# Electron affinity, band gap, ionisation energy and mean nearest-neighbour distance across films that contain magnesium

Here are 8 films that contain magnesium, each with its electron affinity, band gap, ionisation energy and mean nearest-neighbour distance. The numbers come from calculations with r2SCAN, run in the unnamed code.

```
crystal,crystal structure,film,electron affinity (eV),band gap (eV),ionisation energy (eV),mean nearest-neighbour distance (Å)
MgHgS2(010),Cm,4.1 Å,3.826,2.537,6.36,2.40
MgTe(10-10),–,"7 Å, Te at the surface",3.912,2.024,5.94,2.92
MgBe2As2(11-20),P-3m1,15.1 Å,3.559,1.059,4.62,2.35
Mg2C(111),antifluorite,12.5 Å,1.997,1.005,3.00,2.35
MgGeN2(11-20),P3m1,16.0 Å,3.807,0.957,4.76,1.86
Mg3N2(11-20),R-3c,8.1 Å,2.192,0.758,2.95,2.04
MgZn2N2(11-20),P-3m1,9.9 Å,3.767,0.750,4.52,1.93
MgGa2SiN4(100),I-42m,11.4 Å,5.629,0.457,6.09,1.82
```

Crystals with a larger mean nearest-neighbour distance tend to have a larger band gap as well. Compare MgTe(10-10) with MgHgS2(010). The mean nearest-neighbour distance is 2.92 Å for MgTe(10-10) and 2.40 Å for MgHgS2(010). The band gap is 2.024 eV for MgTe(10-10) and 2.537 eV for MgHgS2(010). So MgTe(10-10) has the larger mean nearest-neighbour distance but the smaller band gap. Crystals that contain nitrogen number 4 here. They have a mean band gap of 0.731 eV, while the others have one of 1.656 eV. At the top of the band gap scale sits MgHgS2(010), with 2.537 eV. At the bottom sits MgGa2SiN4(100), with 0.457 eV.